Here we collect 8 films that contain lead. For each one the table gives the minimum direct gap, electron affinity and ionisation energy, calculated with r2SCAN using VASP. We did not relax the structures with the same method. They had already been relaxed with LDA.

```
crystal,crystal structure,film,minimum direct gap (eV),electron affinity (eV),ionisation energy (eV)
PbSe(110),rock salt,10.7 Å,0.222,4.264,4.5
Sn2Pb3S5(001),–,"15 Å, Sn at the surface",0.741,3.862,4.6
Pb3TeSeS(11-20),P3m1,8.6 Å,1.339,3.511,4.8
SnPb2TeSe2(110),I4/mmm,12.2 Å,0.431,3.422,3.8
PbS(001),rock salt,14.6 Å,0.905,3.312,4.2
SrPb2S3(001),–,"9 Å, Pb at the surface",1.408,3.178,4.6
Pb5SeS4(110),I4/mmm,5.9 Å,1.689,2.649,4.3
BaSnPbO4(001),–,"13 Å, Pb at the surface",3.291,2.431,5.3
```

Among these crystals, BaSnPbO4(001) has the largest minimum direct gap (3.291 eV) and PbSe(110) the smallest (0.222 eV). On the whole, a larger minimum direct gap goes with a smaller electron affinity in this table. Expect some exceptions. An example that breaks the pattern: Sn2Pb3S5(001) (minimum direct gap 0.741 eV, electron affinity 3.862 eV) and SnPb2TeSe2(110) (minimum direct gap 0.431 eV, electron affinity 3.422 eV). Although the minimum direct gap of Sn2Pb3S5(001) is larger, its electron affinity is larger.